Calculations with PBE, run in VASP, supply the longitudinal speed of sound, elastic constant C11 and lattice parameter a of the 6 crystals of the CsCl type that contain cobalt in the table.

```
crystal  longitudinal speed of sound (km/s)  C11 (GPa)  a (Å)
MnCo                                  6.397     295.39   2.85
TiCo                                  6.144     253.42   2.98
FeCo                                  6.128     265.06   2.84
BeCo                                  7.424     313.04   2.59
GaCo                                  5.457     220.28   2.88
HfCo                                  4.291     235.42   3.16
```

On the whole, the longitudinal speed of sound grows with the elastic constant C11: where the elastic constant C11 is higher, the longitudinal speed of sound is mostly higher too. FeCo and TiCo run against this trend: FeCo has the higher elastic constant C11 (265.06 GPa against 253.42 GPa), yet its longitudinal speed of sound is lower, 6.128 km/s against 6.144 km/s.